Calculated with MACE-MPA-0+D3(BJ) in MACE 0.3.16, the mean nearest-neighbour distance and density of 10 crystals of four elements are collected in the table below. The mean atomic mass is not a calculated result but follows from the formula.

| crystal | structure | mean nearest-neighbour distance (Å) | density (g/cm³) | mean atomic mass (u) |
|---|---|---|---|---|
| Ba2Zr6BCl17 | I4/m | 2.5532 | 3.63 | 55.2 |
| Sc4ZnAs4S | R3m | 2.5497 | 3.59 | 57.7 |
| Bi2IClO2 | Pmn2_1 | 2.4678 | 7.57 | 102.1 |
| Ba2ZrSnO6 | Fm-3m | 2.2636 | 6.54 | 58.1 |
| LaZrNO2 | I2_12_12_1 | 2.1868 | 6.47 | 55.2 |
| CaSc2HfO6 | P4/mmm | 2.1240 | 5.39 | 40.4 |
| ScNbPb2O6 | Pmm2 | 2.0630 | 7.65 | 64.8 |
| CaSbAsO6 | P312 | 1.9413 | 4.88 | 37.0 |
| Li2TaVO6 | R3 | 1.8830 | 5.34 | 34.2 |
| Ga2SiGeO7 | Cm | 1.7353 | 4.84 | 32.0 |

The table shows a tendency for a larger mean nearest-neighbour distance to go along with a higher mean atomic mass. Compared with ScNbPb2O6, Ba2Zr6BCl17 has the larger mean nearest-neighbour distance (2.5532 Å against 2.0630 Å), yet its mean atomic mass, at 55.2 u against 64.8 u, is lower. Of all entries, Ba2Zr6BCl17 has the largest mean nearest-neighbour distance, at 2.5532 Å, and Ga2SiGeO7 the smallest, at 1.7353 Å.